Table of minimum direct gaps for crystals of three elements

The table below lists the minimum direct gaps of 14 crystals of three elements, calculated with optB88-vdW in CP2K 2026.2. The structures used here come from an earlier relaxation with rev-vdW-DF2. Keep in mind that the mean atomic mass comes straight from the formula, not from the calculations.

```
crystal   structure  minimum direct gap (eV)  mean atomic mass (u)
AlBN2          Pmm2                    3.384                    16
ScBN2          Pmm2                    0.379                    21
InBN2          Pmmn                    0.614                    38
InPO3           R3m                    1.126                    39
WMoO6            Pm                    2.276                    47
ZrHfS4         C2/m                    0.869                    66
PdBrCl           Cc                    1.054                    74
Sn3SeS2        C2/m                    0.238                    83
W4SeS7         P3m1                    1.279                    87
W2SeS3        P-6m2                    1.012                    90
W2SeS3           Cm                    1.541                    90
WSeS         P6_3mc                    1.692                    98
Mo2Te3S      Pmc2_1                    0.866                   101
GeSb4Te7      P-3m1                    0.175                   121
```

The minimum direct gap does not follow the mean atomic mass in any clear way here. Looking at the minimum direct gap, GeSb4Te7 is at the low end of the table with 0.175 eV and AlBN2 at the high end with 3.384 eV.